### Net spin moments per atom for a set of crystals of space group I-4m2

This table gives the net spin moments per atom of 8 crystals of space group I-4m2, as obtained from SCAN calculations carried out in VASP 6.6.1. All structures were taken from an earlier relaxation with PBEsol. Unlike the other columns, the mean atomic mass does not come from the calculations but simply from the formula.

| crystal | mean atomic mass (u) | net moment per atom (μB) |
|---|---|---|
| MnNiSb | 78 | 0.000 |
| MnCoSb | 79 | 0.000 |
| MnAuSb | 125 | 0.000 |
| FePtB2 | 68 | 0.313 |
| FePdB2 | 46 | 0.327 |
| FeNiB2 | 34 | 0.343 |
| KMnCuS2 | 44 | 1.000 |
| KMnAuS2 | 71 | 1.000 |

Looking down the table, one sees that the net spin moment per atom mostly runs opposite to the mean atomic mass: crystals with a higher mean atomic mass usually have a smaller net spin moment per atom. The trend does not hold for KMnAuS2 and FePdB2. Although KMnAuS2 has the higher mean atomic mass of the two (71 u against 46 u), its net spin moment per atom is larger than that of FePdB2 (1.000 μB against 0.327 μB). The 3 crystals that contain antimony have a mean net spin moment per atom of 0.000 μB, compared with 0.597 μB for the remaining crystals. The series FeNiB2 0.343 μB, FePdB2 0.327 μB, FePtB2 0.313 μB differs in a single element, taken from successive rows of one group, and the net spin moment per atom drops steadily along it.